### Surface energy, mean nearest-neighbour distance and electron affinity in films with (100) faces

Below are 13 films with (100) faces. For each, the table gives surface energy, mean nearest-neighbour distance and electron affinity, calculated with PBE in VASP 6.6.1.

| crystal | crystal structure | film | surface energy (J/m²) | mean nearest-neighbour distance (Å) | electron affinity (eV) |
|---|---|---|---|---|---|
| Cd2SeS(100) | Pmn2_1 | 6.4 Å | 0.33 | 2.5460 | 4.18 |
| In4SeS5(100) | C2 | 14.6 Å | 0.33 | 2.5718 | 5.44 |
| Ga2In3As4P(100) | Imm2 | 4.2 Å | 0.39 | 2.5008 | 3.89 |
| In3Sb2P(100) | I-4m2 | 6.8 Å | 0.42 | 2.7282 | 4.38 |
| Ga2In3As5(100) | I-4m2 | 8.5 Å | 0.47 | 2.5694 | 4.06 |
| Ga2InAsP2(100) | Imm2 | 8.1 Å | 0.56 | 2.4152 | 3.88 |
| Nb2O5(100) | C2/m | 13.0 Å | 0.60 | 1.8656 | 4.39 |
| LiBeAs(100) | P4/nmm | 5.6 Å | 0.66 | 2.3574 | 3.76 |
| MgCu2O3(100) | Pmmn | 8.1 Å | 0.69 | 1.9063 | 4.47 |
| TiSiO4(100) | Cmmm | 9.5 Å | 0.70 | 1.7912 | 6.80 |
| GaBP2(100) | P-4m2 | 15.8 Å | 0.81 | 2.1193 | 4.65 |
| Al4GaP5(100) | I-4m2 | 5.8 Å | 0.92 | 2.3547 | 5.10 |
| Y2Sc3N5(100) | C2/m | 14.3 Å | 2.85 | 2.1628 | 3.02 |

Crystals with a larger mean nearest-neighbour distance mostly have a lower surface energy. The trend is not strict. One exception is Al4GaP5(100) compared with Nb2O5(100). The mean nearest-neighbour distance of Al4GaP5(100) is larger (2.3547 Å against 1.8656 Å). Its surface energy, 0.92 J/m², is still higher than the 0.60 J/m² of Nb2O5(100).